Below are elastic constant C11 and bulk modulus of 11 crystals of space group P-3m1, calculated with PET-OMat-S+D3(BJ) using UPET 0.3.1. The mean atomic mass is not a calculated result. It follows from the formula.

```
crystal       C11 (GPa)  bulk modulus (GPa)  mean atomic mass (u)
La2O3             207.4               117.7                    65
Mg3As2            104.1                59.1                    45
Bi3Te2Se           70.9                41.9                   160
Sc2O3             290.3               177.7                    28
Mg2In2Te2Se3       65.5                36.1                    86
Ga2S3             153.4                54.1                    47
Y2O3              252.8               145.8                    45
YIn5N6            298.2               155.7                    62
Si2SeS3           183.4                42.3                    39
SnSeS             103.8                28.0                    77
Al2S3             164.3                50.5                    30
```

Of all entries, Sc2O3 has the highest bulk modulus (177.7 GPa) and SnSeS the lowest (28.0 GPa). As a rule, the entries with a higher elastic constant C11 are also those with a higher bulk modulus.

Si2SeS3 and Mg3As2 go against this: Si2SeS3 has the higher elastic constant C11 of the two (183.4 GPa against 104.1 GPa), yet its bulk modulus is lower, 42.3 GPa against 59.1 GPa. For the 3 entries that contain oxygen, the mean bulk modulus comes to 147.1 GPa, while the rest come to 58.5 GPa. In Sc2O3 177.7 GPa, Y2O3 145.8 GPa, La2O3 117.7 GPa, only one element changes, going down a group, and the bulk modulus decreases every time.